The table lists the volume per atom and band gap of 15 crystals that contain phosphorus, calculated with LDA in SIESTA 5.4.2. Of the quantities in the table, the mean atomic mass alone is fixed by the formula and is not a calculated result.

```
crystal         structure  mean atomic mass (u)  volume per atom (Å³)  band gap (eV)
CsBaInP2            P-4m2                    89                38.846          0.000
ScIn2AsP2           P-6m2                    69                26.311          0.000
Ga4B3P7                Cm                    38                15.868          0.509
Ga2PN                  Cm                    46                15.128          0.000
AlGaSbP              Pmm2                    62                24.013          0.268
Ga4As3P               R3m                    67                21.864          0.728
Al3Ga3SbAs3P2          Cm                    58                22.559          1.038
CrAgP2Se6              C2                    70                22.026          0.396
Al4Sb2AsP            P3m1                    57                24.913          0.348
Ca2MgPN            P4/mmm                    30                17.871          0.000
AlBP2               P-3m1                    25                14.379          0.000
ZnSnAsP        I2_12_12_1                    72                23.450          0.349
Ga4As3P              Amm2                    67                21.851          0.755
BSbP2               P-4m2                    49                17.704          0.000
BaMg2P2             P-3m1                    50                24.160          1.075
```

No clear relation between mean atomic mass and band gap is apparent in this table. Al3Ga3SbAs3P2 and Al4Sb2AsP have nearly the same mean atomic mass (58 u and 57 u) but clearly different band gaps (1.038 eV and 0.348 eV).